# Computed mean nearest-neighbour distance and maximum zone-centre phonon frequency without LO shift of crystals of two elements

The data set covers 14 crystals of two elements. For each crystal it gives mean nearest-neighbour distance and maximum zone-centre phonon frequency without LO shift, calculated with MEAM using LAMMPS 22 Jul 2025.

\begin{tabular}{lrr}
\hline
crystal & mean nearest-neighbour distance (Å) & max. phonon at Γ, no LO shift (cm⁻¹) \\
\hline
CoCu3 (Cu3Au type) & 2.5550 & 223.0 \\
Fe3Pt (Cu3Au type) & 2.6126 & 229.6 \\
TiNi (CsCl type) & 2.5700 & 234.4 \\
NiCu2 (I4/mmm) & 2.5240 & 242.0 \\
TiPt (CsCl type) & 2.7540 & 262.2 \\
Mn3Fe13 (P4/mmm) & 2.4852 & 280.8 \\
Ni3Pd (P2\_1/m) & 2.5194 & 282.2 \\
TiPt3 (Cu3Au type) & 2.7887 & 304.1 \\
Ni7Pd (Pmmm) & 2.4845 & 307.4 \\
FeCo (WC type) & 2.5233 & 309.8 \\
PtMo (Pmma) & 2.7325 & 338.3 \\
Ti5Co11 (P4mm) & 2.5072 & 353.1 \\
TiAl (P4/mmm) & 2.8414 & 387.2 \\
NbC (rock salt) & 2.2800 & 530.2 \\
\hline
\end{tabular}

The mean nearest-neighbour distance ranges from 2.2800 Å for NbC to 2.8414 Å for TiAl. In this table, maximum zone-centre phonon frequency without LO shift and mean nearest-neighbour distance show no clear relation.